# Effective hole mass, effective electron mass and minimum direct gap of crystals of three elements

This table gives effective hole mass, effective electron mass and minimum direct gap for 11 crystals of three elements. Calculations done in Quantum ESPRESSO 7.5 at the LDA level. Note on geometry. Relaxed earlier with r2SCAN, a different method.

```
crystal  structure  hole mass (mₑ)  electron mass (mₑ)  minimum direct gap (eV)
Si2SnC3     P6_3mc           0.574               0.656                      2.5
CsTlCl3      Fm-3m           0.582               0.293                      1.5
Li2GeS3     Cmc2_1           0.652               0.681                      2.5
Ag2GeS3     Cmc2_1           0.903               0.104                      0.6
Na2GeS3     Cmc2_1           1.290               0.384                      2.3
MgZn3O4     Pmc2_1           0.756               0.216                      1.3
Hf3SiO8       Immm           1.710               0.803                      2.7
ScIn3N4       P3m1           0.304               0.108                      0.5
ScInN2         R3m           0.920               0.197                      1.3
TaSbO5        P2/m           1.454               0.424                      1.5
CsTlF3       Fm-3m           0.883               0.589                      2.6
```

For minimum direct gap, Hf3SiO8 is at the top with 2.7 eV and ScIn3N4 at the bottom with 0.5 eV. Minimum direct gap and effective electron mass tend to rise together here. There are exceptions. CsTlF3 and Li2GeS3 go against this. Minimum direct gap: 2.6 eV for CsTlF3, 2.5 eV for Li2GeS3. Effective electron mass: 0.589 mₑ for CsTlF3, 0.681 mₑ for Li2GeS3. So CsTlF3 has the larger minimum direct gap but the smaller effective electron mass.